Table of density of states near the Fermi level and mean nearest-neighbour distance for single layers

This entry recorded the density of states near the Fermi level and mean nearest-neighbour distance of 9 single layers. All values were calculated at the PBE level with Quantum ESPRESSO.

```
crystal       DOS within 0.2 eV of the Fermi level (states/eV per atom)  mean nearest-neighbour distance (Å)
NaGaSeS                                                           1.278                               2.6277
Mo2GeO2                                                           0.934                               2.0011
Fe2SbPSe6                                                         0.829                               2.3526
Ta3Se2S4                                                          0.766                               2.5072
ReSeS                                                             0.651                               2.4574
WIN                                                               0.601                               2.3294
HfMoSe4                                                           0.530                               2.5941
Ti2MoSn2Se10                                                      0.494                               2.5810
MoS2                                                              0.482                               2.4118
```

NaGaSeS showed the largest mean nearest-neighbour distance in the table (2.6277 Å), while the smallest mean nearest-neighbour distance, 2.0011 Å, was found for Mo2GeO2. Sorting the crystals by density of states near the Fermi level left their values of mean nearest-neighbour distance without any clear pattern.